# Films with (110) faces: band gap and ionisation energy

For 10 films with (110) faces, the table reports the band gap and ionisation energy. These are calculated values: Quantum ESPRESSO was used with PBEsol throughout.

```
crystal         crystal structure                    film  band gap (eV)  ionisation energy (eV)
Sc2AlGaN4(110)             P4/mmm                   4.3 Å            0.5                   3.722
BAs(110)              zinc blende                  13.5 Å            0.2                   5.115
HgSe(110)             zinc blende                  13.1 Å            0.2                   5.217
Ga3AsP2(110)               Cmc2_1                  11.4 Å            1.3                   5.233
ZrHfO4(110)                I4_1/a                   5.4 Å            2.9                   5.286
CsCl(110)               CsCl type                  23.0 Å            4.6                   5.467
KF(110)                 rock salt                   9.4 Å            4.7                   5.631
BaSrF4(110)                     –  8 Å, Ba at the surface            5.4                   6.212
K2PtCl6(110)                Fm-3m                  13.7 Å            1.7                   6.914
TiO2(110)                  rutile                  13.0 Å            2.1                   7.423
```

The highest ionisation energy in the table belongs to TiO2(110), at 7.423 eV. The lowest belongs to Sc2AlGaN4(110), at 3.722 eV. As a general tendency, the band gap is larger where the ionisation energy is higher. K2PtCl6(110) and CsCl(110) go against this tendency. The ionisation energy of K2PtCl6(110) (6.914 eV) is higher than that of CsCl(110) (5.467 eV), yet its band gap (1.7 eV) is smaller than the band gap of CsCl(110) (4.6 eV). With an ionisation energy of 5.217 eV for HgSe(110) and 5.286 eV for ZrHfO4(110), the two are close in this respect. Their band gap, however, differs clearly, at 0.2 eV against 2.9 eV.